Below you find the mean nearest-neighbour distance and surface energy for 8 films with (11-20) faces that contain oxygen. The numbers are calculated values. We used rigid-ion Morse in LAMMPS.

```json
[
  {"crystal": "MgSnO3(11-20)", "crystal structure": "R-3", "film": "10.6 Å", "mean nearest-neighbour distance (Å)": 1.993, "surface energy (J/m²)": 1.93},
  {"crystal": "MgZnO2(11-20)", "crystal structure": "P-6m2", "film": "5.2 Å", "mean nearest-neighbour distance (Å)": 1.989, "surface energy (J/m²)": 1.15},
  {"crystal": "MgZn2O3(11-20)", "crystal structure": "P3m1", "film": "4.9 Å", "mean nearest-neighbour distance (Å)": 1.912, "surface energy (J/m²)": 1.29},
  {"crystal": "TiZnO3(11-20)", "crystal structure": "R-3", "film": "10.1 Å", "mean nearest-neighbour distance (Å)": 1.888, "surface energy (J/m²)": 1.72},
  {"crystal": "ScAlO3(11-20)", "crystal structure": "R3c", "film": "7.5 Å", "mean nearest-neighbour distance (Å)": 1.843, "surface energy (J/m²)": 2.12},
  {"crystal": "ZnGeO3(11-20)", "crystal structure": "R-3", "film": "10.1 Å", "mean nearest-neighbour distance (Å)": 1.837, "surface energy (J/m²)": 1.89},
  {"crystal": "LiAlO2(11-20)", "crystal structure": "R-3m", "film": "4.2 Å", "mean nearest-neighbour distance (Å)": 1.827, "surface energy (J/m²)": 2.70},
  {"crystal": "Al2O3(11-20)", "crystal structure": "R3m", "film": "6.0 Å", "mean nearest-neighbour distance (Å)": 1.740, "surface energy (J/m²)": 2.31}
]
```

Of all crystals here, LiAlO2(11-20) has the highest surface energy: 2.70 J/m². MgZnO2(11-20) has the lowest surface energy: 1.15 J/m². In most cases a higher surface energy goes with a smaller mean nearest-neighbour distance.

Take MgSnO3(11-20) and MgZn2O3(11-20). The surface energy of MgSnO3(11-20) is higher, 1.93 J/m² against 1.29 J/m². But its mean nearest-neighbour distance is larger, 1.993 Å against 1.912 Å. The mean surface energy is 2.38 J/m² for the 3 crystals that contain aluminium. It is 1.60 J/m² for all the others.